## Computed change in volume per atom and substitution energy of selected sulfur-doped crystals that contain phosphorus

For 12 sulfur-doped crystals that contain phosphorus, the change in volume per atom and substitution energy were calculated with MACE-MPA-0 using MACE 0.3.16, and the results are collected in the table below.

<table>
<tr><th>crystal</th><th>crystal structure</th><th>defect</th><th>change in volume (%)</th><th>substitution energy (eV)</th></tr>
<tr><td>B3PN2</td><td>P3m1</td><td>S-doped, cell of 24 atoms</td><td>7.006</td><td>1.9</td></tr>
<tr><td>WP2</td><td>Cmc2_1</td><td>S-doped, cell of 36 atoms</td><td>0.081</td><td>0.5</td></tr>
<tr><td>Ga2AsP</td><td>P-4m2</td><td>S-doped, cell of 32 atoms</td><td>0.133</td><td>-0.2</td></tr>
<tr><td>Al4AsP3</td><td>R3m</td><td>S-doped, cell of 32 atoms</td><td>-0.179</td><td>-0.2</td></tr>
<tr><td>In2AsP</td><td>C222</td><td>S-doped, +1% biaxial strain in the (110) plane, cell of 32 atoms</td><td>-0.557</td><td>-0.2</td></tr>
<tr><td>Al2Ga3P5</td><td>R3m</td><td>S-doped, cell of 30 atoms</td><td>-0.105</td><td>-0.3</td></tr>
<tr><td>AlInP2</td><td>R3m</td><td>S-doped, cell of 28 atoms</td><td>0.168</td><td>-0.4</td></tr>
<tr><td>Al4As3P</td><td>Pmm2</td><td>S-doped, −2.4% biaxial strain in the (001) plane, cell of 32 atoms</td><td>-0.526</td><td>-0.5</td></tr>
<tr><td>AlGaPN</td><td>Pmm2</td><td>S-doped, cell of 32 atoms</td><td>0.136</td><td>-0.8</td></tr>
<tr><td>In3SbP2</td><td>P3m1</td><td>S-doped, +2% biaxial strain in the (0001) plane, cell of 24 atoms</td><td>-1.610</td><td>-0.8</td></tr>
<tr><td>Al6P5N</td><td>P31m</td><td>S-doped, cell of 36 atoms</td><td>-0.302</td><td>-0.9</td></tr>
<tr><td>Sn4As3P</td><td>Pm-3m</td><td>S-doped, cell of 32 atoms</td><td>0.826</td><td>-0.9</td></tr>
</table>

Knowing the change in volume per atom of a crystal in this table tells us little about its substitution energy. Of the crystals in the table, S-doped B3PN2 has the largest change in volume per atom (7.006 %) and S-doped In3SbP2 the smallest change in volume per atom (-1.610 %).

The defect energies are for neutral defects, with atoms exchanged with the pure elements.